The table lists the Debye temperature and mean nearest-neighbour distance of 12 crystals that contain antimony, calculated with MACE-MPA-0 in MACE 0.3.16.

```
crystal       structure  elastic Debye temperature (K)  mean nearest-neighbour distance (Å)
Y4BiSb3           Pm-3m                            246                                3.126
Mo3Sb2             R-3m                            229                                2.729
AlGaSbP             R3m                            304                                2.459
Al3InSbAs2P        Pmm2                            304                                2.464
Re2SbS2          P2_1/m                            266                                2.430
GaIn2Sb3           P3m1                            195                                2.776
ZnSiSb2             R3m                            185                                2.608
Bi2Sb2Te4SeS         Cm                            129                                2.982
Al6Sb5As          P-62m                            220                                2.746
AlGaInSb3         P-4m2                            221                                2.721
AlGaSbAs           P3m1                            270                                2.546
Al4SbAs2P          Pmm2                            358                                2.469
```

As a rule, though not always, a larger mean nearest-neighbour distance comes with a lower Debye temperature. The tendency does not hold for Y4BiSb3 and ZnSiSb2. Although Y4BiSb3 has a larger mean nearest-neighbour distance (3.126 Å, against 2.608 Å for ZnSiSb2), its Debye temperature of 246 K is higher than the 185 K of ZnSiSb2.

Comparing Al4SbAs2P with Re2SbS2 gives a further exception. Although the mean nearest-neighbour distance is larger for Al4SbAs2P (2.469 Å) than for Re2SbS2 (2.430 Å), the Debye temperature of Al4SbAs2P (358 K) is higher than that of Re2SbS2 (266 K). The Debye temperature is highest for Al4SbAs2P, at 358 K, and lowest for Bi2Sb2Te4SeS, at 129 K. Averaged over the 3 crystals that contain phosphorus, the Debye temperature is 322 K, compared with 218 K for the others.